### The effective hole mass and band gap of crystals that contain hydrogen

For 11 crystals that contain hydrogen, we collect here the effective hole mass and band gap as calculated with rVV10 using VASP 6.6.1. Note on the columns: the mean atomic mass is derived from the formula, not from the calculations.

| crystal | mean atomic mass (u) | hole mass (mₑ) | band gap (eV) |
|---|---|---|---|
| H3C3S (P2_1/c) | 10.2 | 0.9 | 1.320 |
| H16Se2C11 (P-1) | 10.6 | 1.5 | 1.206 |
| H3C5 (P2_1/c) | 7.9 | 1.3 | 2.354 |
| H11C16N3 (P-1) | 8.2 | 2.4 | 1.699 |
| CuH12C4I2N20 (P4nc) | 16.9 | 1.0 | 0.323 |
| H9C12S2NO (P2_1/c) | 9.9 | 1.8 | 2.435 |
| HgH4C3NCl2 (P-1) | 29.6 | 1.3 | 2.509 |
| H21C20 (P-1) | 6.4 | 3.7 | 1.488 |
| H11C19 (P2_1/c) | 8.0 | 2.7 | 1.222 |
| H15C14SO (P-1) | 7.5 | 2.2 | 0.611 |
| TeH3C4 (P2_1/c) | 22.3 | 1.0 | 1.724 |

Among these crystals, H21C20 has the largest effective hole mass at 3.7 mₑ, while H3C3S has the smallest at 0.9 mₑ. Looking down the table, the crystals with a larger effective hole mass mostly show a lower mean atomic mass. Not every crystal follows this pattern. Compare HgH4C3NCl2 and H3C3S, whose effective hole mass values are 1.3 mₑ and 0.9 mₑ, respectively. Although the effective hole mass of HgH4C3NCl2 is larger, its mean atomic mass (29.6 u) is higher than that of H3C3S (10.2 u).